Crystals of space group P-3m1 that contain tellurium: minimum direct gaps

Here we collect the minimum direct gaps of 8 crystals of space group P-3m1 that contain tellurium. The values come from calculations with r2SCAN+rVV10, run in VASP. These calculations start from structures relaxed beforehand with rev-vdW-DF2. Unlike the other columns, the mean atomic mass is not computed. It is fixed by the formula.

| crystal | minimum direct gap (eV) | mean atomic mass (u) |
|---|---|---|
| SnBi4Te7 | 0.5 | 154.0 |
| GeBi4Te7 | 0.6 | 150.1 |
| CdPbTe2 | 0.4 | 143.7 |
| GeBi2Sb2Te7 | 0.4 | 135.6 |
| Y2Ge2Te5 | 1.0 | 106.8 |
| MoTeSe | 1.3 | 100.8 |
| Sc2Ge2Te5 | 0.7 | 97.0 |
| Sc4GeTe7 | 1.2 | 95.5 |

The 3 crystals that contain bismuth have a mean minimum direct gap of 0.5 eV. The others have a mean of 0.9 eV. The mean atomic mass tends to fall as the minimum direct gap rises. When the minimum direct gap is larger, the mean atomic mass is mostly lower. GeBi4Te7 and GeBi2Sb2Te7 go against this trend. GeBi4Te7 has the larger minimum direct gap of the two, 0.6 eV against 0.4 eV. Yet its mean atomic mass is higher: 150.1 u against 135.6 u.